The table lists the maximum atomic spin moment and lattice parameter c of 6 crystals of space group Pmn2_1, calculated with HSE06 in the unnamed code.

```
crystal     max. spin moment of an atom (μB)   c (Å)
TiVO4                                  0.841  4.8357
VSnO4                                  0.845  4.9060
NbVO4                                  1.616  4.9080
FeAg2GeSe4                             3.579  6.8486
MnCu2SiS4                              4.468  6.1990
GdYSc2O6                               6.928  5.4448
```

For most crystals in the table, a larger maximum atomic spin moment is accompanied by a larger lattice parameter c. An exception to this tendency is GdYSc2O6: its maximum atomic spin moment is larger than that of FeAg2GeSe4 (6.928 μB against 3.579 μB), yet its lattice parameter c is smaller (5.4448 Å against 6.8486 Å). The maximum atomic spin moment ranges from 0.841 μB for TiVO4 to 6.928 μB for GdYSc2O6. Of the crystals listed, 3 contain vanadium. Their mean maximum atomic spin moment is 1.101 μB, against 4.992 μB for the remaining entries.